Crystals that contain silicon, minimum direct gaps

This table holds the calculated minimum direct gaps of 14 crystals that contain silicon. The calculations were done in FLEUR at the WC level. The crystal structures had been relaxed with HSE06 before these calculations. Keep in mind that the mean atomic mass comes from the chemical formula, not from the calculations.

| crystal | structure | mean atomic mass (u) | minimum direct gap (eV) |
|---|---|---|---|
| SiC | P6_3mc | 20 | 3.3 |
| MgSiO3 | Cmcm | 20 | 5.1 |
| MgSiP2 | I-42d | 29 | 1.2 |
| SiS2 | I-42d | 31 | 3.3 |
| La2MgSiO6 | R-3 | 43 | 4.2 |
| SrGaSiH | P3m1 | 47 | 1.1 |
| SiGe | P3m1 | 50 | 0.6 |
| SiSn6O8 | F-43m | 58 | 1.8 |
| CdCu2SiSe2S2 | Fmm2 | 61 | 0.6 |
| RuSi | P2_13 | 65 | 0.4 |
| MgCuAgSiSe4 | I-4 | 67 | 0.6 |
| Ru4Si3Ge | R3 | 70 | 0.3 |
| ZnCuAgSiSe4 | I-4 | 73 | 0.2 |
| SiPb6O8 | F-43m | 93 | 2.4 |

On the whole, a higher mean atomic mass tends to come with a smaller minimum direct gap. SiPb6O8 and SiGe go against this tendency. With a mean atomic mass of 93 u, SiPb6O8 is above SiGe (50 u), while the minimum direct gap of SiPb6O8, 2.4 eV, is larger than that of SiGe, 0.6 eV. MgSiO3 has the largest minimum direct gap of all entries (5.1 eV), while ZnCuAgSiSe4 has the smallest (0.2 eV).